This entry lists 6 crystals of space group P2_1/m that contain iodine together with their volume per atom, lattice parameter c and lattice parameter b, which I obtained from PBE+D3(BJ) calculations in VASP 6.6.1.

| crystal | volume per atom (Å³) | c (Å) | b (Å) |
|---|---|---|---|
| MgHgI4 | 39.739 | 13.36 | 4.355 |
| BiSbSe2I2 | 31.398 | 10.50 | 4.159 |
| Sb2SeSI2 | 29.774 | 10.26 | 4.083 |
| SbAsS2I2 | 27.763 | 10.12 | 3.938 |
| SbSI | 31.649 | 10.09 | 4.049 |
| CuAgI2 | 27.639 | 8.69 | 4.195 |

I see the volume per atom and the lattice parameter c rising together in most cases: a crystal with a larger volume per atom usually has a larger lattice parameter c. An exception I find is SbSI, whose volume per atom (31.649 Å³) is larger than that of Sb2SeSI2 (29.774 Å³) while its lattice parameter c (10.09 Å) is smaller than that of Sb2SeSI2 (10.26 Å). The lattice parameter c ranges from 8.69 Å for CuAgI2 to 13.36 Å for MgHgI4.